Computed effective electron mass, effective hole mass and minimum direct gap of crystals that contain nitrogen

In VASP, we ran optB86b-vdW calculations on 9 crystals that contain nitrogen. The table holds the resulting effective electron mass, effective hole mass and minimum direct gap. Note the two steps: the structures were relaxed with PBEsol, and the properties were calculated afterwards with a different method.

```
crystal,electron mass (mₑ),hole mass (mₑ),minimum direct gap (eV)
Ge2N2O (Cc),0.310,1.88,2.682
YGaN2 (R-3m),0.417,0.70,1.973
ScInN2 (I4_1/amd),0.214,0.53,1.810
Li9P2N (R-3m),0.379,0.95,1.489
ScInN2 (R3m),0.206,0.94,1.389
Al2GaInN4 (P3m1),0.235,0.76,0.953
InAlN2 (R3m),0.138,0.36,0.887
Lu3InN4 (I4/mmm),0.228,0.30,0.680
YScAlN3 (I4mm),0.205,0.40,0.508
```

In most cases, the crystals whose effective hole mass is larger are also those whose minimum direct gap is larger. One exception is Li9P2N, whose effective hole mass of 0.95 mₑ is larger than the 0.70 mₑ of YGaN2, whilst its minimum direct gap, 1.489 eV, is smaller than 1.973 eV. The tendency is broken once more by ScInN2 (R3m) and ScInN2 (I4_1/amd). Although the effective hole mass of ScInN2 (R3m) is larger (0.94 mₑ against 0.53 mₑ), the minimum direct gap of ScInN2 (R3m) is smaller, with 1.389 eV against 1.810 eV. The minimum direct gap ranges from 0.508 eV for YScAlN3 to 2.682 eV for Ge2N2O.